The table below lists volume per atom, maximum zone-centre phonon frequency without LO shift and density of states near the Fermi level for 7 crystals of space group P-3m1, all calculated with LDA in the unnamed code.

| crystal | volume per atom (Å³) | max. phonon at Γ, no LO shift (cm⁻¹) | DOS within 0.2 eV of the Fermi level (states/eV per atom) |
|---|---|---|---|
| Ta2W | 16.49 | 171 | 0.9 |
| Nb2W | 16.40 | 226 | 0.8 |
| InBN2 | 12.19 | 1514 | 0.3 |
| Ru2W | 14.18 | 217 | 0.9 |
| WMo2 | 15.18 | 243 | 0.6 |
| Co2RuSi6 | 12.96 | 393 | 0.3 |
| Ag2GePbO4 | 14.55 | 544 | 0.4 |

- The volume per atom runs from 12.19 Å³ for InBN2 up to 16.49 Å³ for Ta2W.
- For most of these crystals, a larger volume per atom goes along with a lower maximum zone-centre phonon frequency without LO shift.
- The tendency does not hold for WMo2 and Ru2W. The volume per atom is 15.18 Å³ for WMo2 and 14.18 Å³ for Ru2W, while the maximum zone-centre phonon frequency without LO shift is 243 cm⁻¹ and 217 cm⁻¹ respectively, so the maximum zone-centre phonon frequency without LO shift of WMo2 is higher.
- Averaged over the 4 crystals that contain tungsten, the volume per atom is 15.56 Å³, compared with 13.23 Å³ for the rest.